# Table of minimum direct gap and electron affinity for films that contain sulfur

The table lists the minimum direct gap and electron affinity of 16 films that contain sulfur. All values were calculated with PBE in VASP.

```
crystal            crystal structure    film  minimum direct gap (eV)  electron affinity (eV)
Na2S(010)                       Pnma   8.6 Å                     1.88                    2.10
CdHgTeS(11-20)                  P3m1   8.9 Å                     1.07                    4.46
Ba3ZnP2S(110)                 P4/mmm  13.2 Å                     0.43                    2.90
ZnCd2Te2S(010)                    Cm   4.4 Å                     2.14                    3.46
Al2CS(11-20)                     R3m  10.4 Å                     0.96                    3.80
CdPb3S4(11-20)                  R-3m   6.2 Å                     0.64                    4.28
CdZnS2(11-20)                   P3m1   4.0 Å                     2.64                    3.62
Pb5Se3S2(110)                   C2/m  12.3 Å                     0.93                    3.84
Pb4TeSeS2(11-20)                 R3m   4.4 Å                     1.60                    3.24
Pb5SeS4(11-20)                  R-3m   8.6 Å                     1.40                    3.32
Zn3SO2(100)                     Imm2   7.0 Å                     1.79                    4.28
KBiS2(11-20)                    R-3m   6.2 Å                     0.91                    3.36
MgZn4SeS4(11-20)                 R3m   7.8 Å                     2.56                    3.60
Zn4CdTeS4(010)                   R3m   6.0 Å                     1.87                    3.78
Ca2Zn2SeS3(11-20)               P3m1   6.3 Å                     2.40                    2.81
TiCu4S4(001)                   I-42m  16.0 Å                     1.46                    4.59
```

The electron affinity is largest for TiCu4S4(001) (4.59 eV) and smallest for Na2S(010) (2.10 eV). No clear tendency connects the electron affinity with the minimum direct gap in these crystals.